## Volume per atom and density of crystals of space group Pnma that contain oxygen

The 9 crystals of space group Pnma that contain oxygen in this table are compared by volume per atom and density. The calculations used SevenNet-l3i5 and were run in SevenNet 0.13.0. No calculation is involved in the mean atomic mass, which follows from the composition given by the formula.

```
crystal	volume per atom (Å³)	mean atomic mass (u)	density (g/cm³)
TiO2	17.14	26.62	2.6
MgCO3	9.97	16.86	2.8
VSO5	13.57	23.29	2.9
HfSeO5	17.59	48.21	4.6
LaScO3	13.58	46.37	5.7
TeO3	12.39	43.90	5.9
PbZrO3	14.58	69.28	7.9
LuCrO3	10.96	54.99	8.3
GdLuO3	13.90	76.04	9.1
```

Of the crystals listed, GdLuO3 has the highest density, 9.1 g/cm³, and TiO2 has the lowest, 2.6 g/cm³. Sorted by mean atomic mass, the crystals fall roughly into the same order by density. A higher mean atomic mass usually comes with a higher density. The tendency does not hold for HfSeO5 and TeO3. The mean atomic mass of HfSeO5, 48.21 u, is higher than that of TeO3, 43.90 u, but its density, 4.6 g/cm³, is lower than the 5.9 g/cm³ of TeO3. Although its atoms are heavier on average, HfSeO5 is the less dense of the two. Its atoms take up more room, 17.59 Å³ compared with 12.39 Å³ for TeO3. Since density is mean atomic mass over volume per atom, this difference in volume decides the result.